**A table of volume per atom and density of states near the Fermi level for crystals of space group F-43m**

VASP calculations at the MS2 level supplied the volume per atom and density of states near the Fermi level of the 10 crystals of space group F-43m collected here.

<table>
<tr><th>crystal</th><th>volume per atom (Å³)</th><th>DOS within 0.2 eV of the Fermi level (states/eV per atom)</th></tr>
<tr><td>RbNdMgHg</td><td>34.3</td><td>2.18</td></tr>
<tr><td>KNdMgHg</td><td>32.0</td><td>2.16</td></tr>
<tr><td>NaNdMgHg</td><td>26.7</td><td>2.02</td></tr>
<tr><td>LiNdMgHg</td><td>24.1</td><td>2.09</td></tr>
<tr><td>Mg2TlCd</td><td>22.9</td><td>0.45</td></tr>
<tr><td>Mg2AlTl</td><td>22.1</td><td>0.42</td></tr>
<tr><td>Li2GaAu</td><td>14.5</td><td>0.29</td></tr>
<tr><td>AlCuAgPt</td><td>14.4</td><td>0.31</td></tr>
<tr><td>AlCuAgRh</td><td>13.9</td><td>0.44</td></tr>
<tr><td>AlNiCuAg</td><td>13.0</td><td>0.39</td></tr>
</table>

Of all the crystals listed, RbNdMgHg has the largest volume per atom (34.3 Å³) and AlNiCuAg the smallest volume per atom (13.0 Å³). A larger volume per atom generally goes with a higher density of states near the Fermi level here, although individual crystals may not follow it. Li2GaAu and AlCuAgRh do not fit the pattern. The volume per atom of Li2GaAu, 14.5 Å³, is larger than that of AlCuAgRh, 13.9 Å³, but its density of states near the Fermi level is lower: 0.29 states/eV per atom versus 0.44 states/eV per atom. Among the 6 crystals that contain magnesium, the mean volume per atom is 27.0 Å³, compared with 13.9 Å³ among the others. Replacing one element, step by step, by the one below it in the same group raises the volume per atom throughout: LiNdMgHg 24.1 Å³, NaNdMgHg 26.7 Å³, KNdMgHg 32.0 Å³, RbNdMgHg 34.3 Å³.

A calculation can describe a crystal without showing that it can be made. Some of the crystals here exist only on paper.